## Computed transverse speed of sound, estimated Vickers hardness and maximum zone-centre phonon frequency without LO shift for crystals that contain phosphorus

We calculated the transverse speed of sound, estimated Vickers hardness and maximum zone-centre phonon frequency without LO shift of 8 crystals that contain phosphorus with SevenNet-l3i5, running the calculations in SevenNet. The table gathers the results.

| crystal | transverse speed of sound (km/s) | estimated Vickers hardness (GPa) | max. phonon at Γ, no LO shift (cm⁻¹) |
|---|---|---|---|
| B4AsP3 (Amm2) | 4.3 | 9.79 | 681 |
| B5As4P (R3m) | 3.7 | 9.61 | 624 |
| Al3BAs2P2 (Pmm2) | 3.6 | 6.41 | 618 |
| Al3AsP2 (P3m1) | 3.7 | 5.72 | 414 |
| Ga2InAsP2 (Cm) | 2.8 | 5.34 | 330 |
| Al7SbAs2P4 (Cm) | 3.3 | 5.11 | 408 |
| AlGa6As5P2 (Cm) | 2.7 | 4.97 | 404 |
| In7SbAs2P4 (Cm) | 2.3 | 3.96 | 320 |

Start by finding the ends of the range. B4AsP3 has the highest transverse speed of sound in the table, 4.3 km/s, and In7SbAs2P4 has the lowest transverse speed of sound, 2.3 km/s. There is a tendency here, though not a strict law. A higher maximum zone-centre phonon frequency without LO shift generally goes with a higher transverse speed of sound. Not every pair follows this rule. Al3BAs2P2 has a higher maximum zone-centre phonon frequency without LO shift than Al3AsP2 (618 cm⁻¹ against 414 cm⁻¹), yet its transverse speed of sound is lower: 3.6 km/s against 3.7 km/s. Group the crystals by whether they contain boron. The 3 that do have a mean transverse speed of sound of 3.9 km/s, the others one of 3.0 km/s.